Each of the 9 crystals that contain molybdenum below appears with its volume per atom, minimum optical phonon frequency and maximum zone-centre phonon frequency without LO shift. The values come from calculations with MACE-MPA-0 in MACE.

| crystal | structure | volume per atom (Å³) | min. optical phonon at Γ (cm⁻¹) | max. phonon at Γ, no LO shift (cm⁻¹) |
|---|---|---|---|---|
| V2RuMo | Heusler | 14.1 | 186 | 251.53 |
| Ti2Mo2CN3 | P3m1 | 10.1 | 68 | 551.60 |
| TaMoN | P4/nmm | 12.2 | 64 | 380.34 |
| VW2Mo3C6 | P3m1 | 10.1 | 63 | 651.06 |
| Cd6Mo | Fm-3m | 21.9 | 44 | 172.06 |
| ZrMo2N3 | P-3m1 | 11.0 | -62 | 518.28 |
| MnZnAl9Mo | P-6m2 | 16.0 | -80 | 302.08 |
| MoC2 | I4/mmm | 9.2 | -131 | 1079.98 |
| MoTe3O12 | P4/m | 13.4 | -141 | 872.19 |

On the whole, the volume per atom falls as the maximum zone-centre phonon frequency without LO shift rises: where the maximum zone-centre phonon frequency without LO shift is higher, the volume per atom is mostly smaller. Compare MoTe3O12 with Ti2Mo2CN3: the maximum zone-centre phonon frequency without LO shift of MoTe3O12, 872.19 cm⁻¹, exceeds that of Ti2Mo2CN3, 551.60 cm⁻¹, yet the volume per atom of MoTe3O12, 13.4 Å³, is larger than the 10.1 Å³ of Ti2Mo2CN3. At the top of the range in volume per atom stands Cd6Mo with 21.9 Å³. At the bottom stands MoC2 with 9.2 Å³. Averaged over the 3 crystals that contain carbon, the volume per atom comes to 9.8 Å³, compared with 14.8 Å³ for the rest.

A minus sign in the phonon frequencies of this table indicates an imaginary frequency, which means the structure is not stable in this form. Calculations of this kind do not show whether all of these crystals can be made, and some of them exist only on paper.